For 10 crystals of space group I4/mmm, the density of states near the Fermi level and degree of spin polarisation near the Fermi level were computed with PBEsol using VASP, and the results are given in the table. As a quantity determined by the formula, the mean atomic mass is not among the calculated results.

| crystal | mean atomic mass (u) | DOS within 0.2 eV of the Fermi level (states/eV per atom) | degree of spin polarisation (%) |
|---|---|---|---|
| MnAgGe | 78.5 | 0.42 | 2.24 |
| Co2Ir2Ru | 120.7 | 1.11 | 17.76 |
| CaMn2Ge2 | 59.0 | 0.57 | 28.68 |
| Ba2Co2S2OF2 | 56.7 | 0.51 | 42.69 |
| SrVBi2 | 139.1 | 0.56 | 44.02 |
| Fe4Pt | 83.7 | 1.06 | 47.52 |
| CoNi8 | 58.7 | 1.40 | 76.87 |
| NdAu2Ge2 | 136.7 | 1.32 | 77.56 |
| In2FeF4 | 51.6 | 0.72 | 98.63 |
| Nd2ZnO4 | 59.7 | 1.52 | 99.82 |

There is a general tendency for the density of states near the Fermi level to be higher when the degree of spin polarisation near the Fermi level is higher. The tendency does not hold for SrVBi2 and Co2Ir2Ru: SrVBi2 has the higher degree of spin polarisation near the Fermi level of the two, 44.02 % against 17.76 %, but its density of states near the Fermi level, 0.56 states/eV per atom, is lower than that of Co2Ir2Ru, 1.11 states/eV per atom.